This table collects the Fermi velocity and net spin moment per atom of 6 crystals of space group P-3m1. Each value was calculated in Quantum ESPRESSO 7.5 with LDA. Before these calculations, all structures were relaxed with PBE.

```json
[
  {"crystal": "MnMoP2", "mean Fermi velocity (×10⁵ m/s)": 3.660, "net moment per atom (μB)": 0.4},
  {"crystal": "Ni2Pd", "mean Fermi velocity (×10⁵ m/s)": 2.427, "net moment per atom (μB)": 0.5},
  {"crystal": "CrFeAs2", "mean Fermi velocity (×10⁵ m/s)": 3.150, "net moment per atom (μB)": 0.6},
  {"crystal": "Co2Pd", "mean Fermi velocity (×10⁵ m/s)": 3.670, "net moment per atom (μB)": 1.3},
  {"crystal": "Fe2Pd", "mean Fermi velocity (×10⁵ m/s)": 2.437, "net moment per atom (μB)": 2.0},
  {"crystal": "Mn2Pd", "mean Fermi velocity (×10⁵ m/s)": 2.437, "net moment per atom (μB)": 2.4}
]
```

No clear trend connects the Fermi velocity with the net spin moment per atom among these crystals. Of all entries, Mn2Pd shows the largest net spin moment per atom and MnMoP2 the smallest, with values of 2.4 μB and 0.4 μB.